# Calculated density and volume per atom of crystals of space group P4/mmm

The following table gives calculated values for 12 crystals of space group P4/mmm: the density and volume per atom, obtained with PBEsol in VASP 6.6.1. Note on the mass column: these values follow from the formulas and are not calculated results.

```
crystal	density (g/cm³)	mean atomic mass (u)	volume per atom (Å³)
O	2.5	16.0	10.51
CoNiO2	7.1	37.4	8.73
Si3Br	3.9	41.0	17.29
LiAuO4	7.6	44.7	9.70
SrZrO3	5.3	45.4	14.26
BaTiO3	4.8	46.6	16.24
TaVN2	11.2	65.0	9.62
TiPd	8.6	77.1	14.94
LaAgS2	5.7	77.7	22.76
CaBI5	5.0	97.9	32.63
LuPbBr5	6.8	111.7	27.19
LaBi	9.3	173.9	30.91
```

The volume per atom ranges from 8.73 Å³ for CoNiO2 to 32.63 Å³ for CaBI5. On the whole, the volume per atom and the mean atomic mass rise together: where the volume per atom is larger, the mean atomic mass is mostly higher too. The trend does not hold for Si3Br and TaVN2. Although Si3Br has the larger volume per atom, 17.29 Å³ compared with 9.62 Å³, its mean atomic mass of 41.0 u is lower than that of TaVN2, 65.0 u. A mean volume per atom of 11.89 Å³ is found for the 5 crystals that contain oxygen, against 22.19 Å³ for the remaining ones.